Table of surface energy and minimum direct gap for films that contain aluminium

The table below lists the surface energy and minimum direct gap of 14 films that contain aluminium. All values were calculated with PBEsol in VASP 6.6.1.

| crystal | crystal structure | film | surface energy (J/m²) | minimum direct gap (eV) |
|---|---|---|---|---|
| Al4GaAs5(100) | I-4 | 13.5 Å | 1.3 | 0.60 |
| AlIn2Cu3O6(100) | C2/m | 5.1 Å | 1.3 | 1.13 |
| Al3Ga2Sb5(11-20) | R3m | 4.3 Å | 0.5 | 1.36 |
| Al4SbAsP2(11-20) | R3m | 4.0 Å | 0.6 | 1.93 |
| ScAlO3(11-20) | R3m | 6.4 Å | 1.4 | 3.84 |
| YScAl2N4(11-20) | R-3m | 6.2 Å | 2.1 | 1.51 |
| Al2GaP2N(100) | Imm2 | 3.6 Å | 0.8 | 1.23 |
| Al4GaSb2As3(11-20) | R3m | 8.3 Å | 0.6 | 1.13 |
| Al2GaAs2P(11-20) | P3m1 | 4.0 Å | 0.7 | 1.96 |
| AlGa3As2P2(010) | Cm | 3.9 Å | 0.6 | 1.90 |
| Al5SbAs4(100) | I-4m2 | 8.2 Å | 0.7 | 1.12 |
| Sc3AlN4(010) | P2_1/m | 6.2 Å | 2.6 | 1.37 |
| Al5InN6(010) | C2/m | 8.9 Å | 3.3 | 0.26 |
| Al2O3(11-20) | R3m | 7.6 Å | 1.7 | 3.31 |

The largest minimum direct gap in this set belongs to ScAlO3(11-20) (3.84 eV) and the smallest to Al5InN6(010) (0.26 eV). Between the surface energy and the minimum direct gap, no consistent trend can be seen here.